Below are the volume per atom, density and band gap of 14 crystals that contain phosphorus. They come from rSCAN calculations in GPAW. The mean atomic mass follows directly from the composition. It is not computed.

\begin{tabular}{lrrrr}
\hline
crystal & volume per atom (Å³) & density (g/cm³) & mean atomic mass (u) & band gap (eV) \\
\hline
GaP (WC type) & 17.43 & 4.80 & 50 & 0.00 \\
B2SbP (P-4m2) & 14.56 & 4.97 & 44 & 0.71 \\
Ga4As3P (P-43m) & 22.29 & 4.98 & 67 & 1.22 \\
InP (wurtzite) & 25.63 & 4.72 & 73 & 1.08 \\
BP (wurtzite) & 11.64 & 2.98 & 21 & 1.20 \\
GaIn3SbP3 (Pm) & 26.42 & 4.94 & 79 & 0.00 \\
Ta2AsP (Imm2) & 16.53 & 11.75 & 117 & 0.00 \\
VFeP (half-Heusler) & 12.49 & 6.10 & 46 & 0.57 \\
Al3As2P (Cmc2\_1) & 22.05 & 3.29 & 44 & 2.15 \\
TaNbAsP (Imm2) & 16.59 & 9.50 & 95 & 0.00 \\
Ga4As3P (Amm2) & 22.29 & 4.98 & 67 & 1.18 \\
Rh2P (antifluorite) & 14.10 & 9.29 & 79 & 0.00 \\
GaAlP2 (P3m1) & 20.53 & 3.21 & 40 & 1.82 \\
Al2InSbP2 (I-4m2) & 24.87 & 3.92 & 59 & 1.31 \\
\hline
\end{tabular}

Band gap and density mostly run in opposite directions. A larger band gap usually comes with a lower density. Compare Ga4As3P (P-43m) with GaP. The band gap of Ga4As3P (P-43m) is larger, at 1.22 eV against 0.00 eV. But its density is higher, at 4.98 g/cm³ against 4.80 g/cm³. On average, the band gap is 1.76 eV for the 3 crystals that contain aluminium. For the rest, it is 0.54 eV.